The following table gives mean nearest-neighbour distance and surface energy for 10 films with (10-10) faces, as calculated by the chgnet package at the CHGNet 0.3.0 level.

```
crystal        crystal structure    film  mean nearest-neighbour distance (Å)  surface energy (J/m²)
Ni(10-10)                    hcp  12.9 Å                                 2.45                  1.821
AlN(10-10)              P6_3/mmc   8.6 Å                                 1.88                  1.370
NbReSi(10-10)              P-62m  11.8 Å                                 2.54                  1.305
HfN(10-10)             NiAs type   5.4 Å                                 2.20                  1.013
NiPdSi(10-10)              P-62m  21.3 Å                                 2.34                  1.010
Ti(10-10)                    hcp  20.1 Å                                 2.80                  0.677
Ag(10-10)               P6_3/mmc   7.6 Å                                 2.89                  0.517
Al(10-10)                    hcp  14.8 Å                                 2.81                  0.419
CuBi(10-10)            NiAs type  11.3 Å                                 2.68                  0.368
CrTe(10-10)            NiAs type   7.1 Å                                 2.79                  0.175
```

Among the crystals listed, surface energy is highest for Ni(10-10) and lowest for CrTe(10-10), with 1.821 J/m² and 0.175 J/m² respectively. A higher surface energy mostly goes with a smaller mean nearest-neighbour distance. Ag(10-10) and CrTe(10-10) do not follow this tendency. The surface energy of Ag(10-10) is higher (0.517 J/m² vs. 0.175 J/m²), yet its mean nearest-neighbour distance is larger than that of CrTe(10-10) (2.89 Å vs. 2.79 Å).